Calculated band gaps of crystals of space group Cm

Calculated band gaps are tabulated for 9 crystals of space group Cm. Calculations were done with LDA in GPAW with local orbitals. Relaxation of the structures was done earlier, with PBE+D3(BJ), a different method. No calculation was needed for the mean atomic mass, which follows directly from the formula.

```
crystal       band gap (eV)  mean atomic mass (u)
TaBiSe2S2             0.000                 102.0
TaBiSe4               0.000                 117.6
NbWS4                 0.000                  67.5
Hf3TeS5               0.000                  91.5
Hf3Se5S               0.202                 106.9
Zr2CdHgP3Cl3          0.347                  69.5
Sn3Se4S2              0.437                  81.8
W2Mo2Se3S5            0.769                  79.7
W4Se5S3               0.808                 102.2
```

The band gap and the mean atomic mass appear unrelated here. The 3 crystals that contain tungsten have a mean band gap of 0.526 eV, the others a mean of 0.164 eV.